The density and formation energy in the following table were computed in VASP with PBEsol, for 11 crystals of space group P4/mmm.

```
crystal     density (g/cm³)  formation energy (eV/atom)
Hf2MnNi               12.84                       -0.36
HfGeO4                 8.77                       -2.28
Fe6GeSnC2              8.74                       -0.08
Ce3ZrO8                7.07                       -3.52
Al3Ni4Cu               6.86                       -0.53
Na2ZnPt                6.66                        0.08
Ag2ClF                 6.47                       -0.63
KZr2BiO6               6.28                       -2.63
BaSr2Nb3O9             6.17                       -2.97
TiCo2RuSi8             4.90                       -0.44
K2ScTlCl6              2.80                       -1.68
```

The lowest formation energy belongs to Ce3ZrO8, at -3.52 eV/atom. The highest belongs to Na2ZnPt, at 0.08 eV/atom. Knowing the density of one of these crystals doesn't tell you much about its formation energy. HfGeO4 and Fe6GeSnC2 are a useful pair here: almost the same density (8.77 g/cm³ versus 8.74 g/cm³), but a clearly different formation energy (-2.28 eV/atom versus -0.08 eV/atom).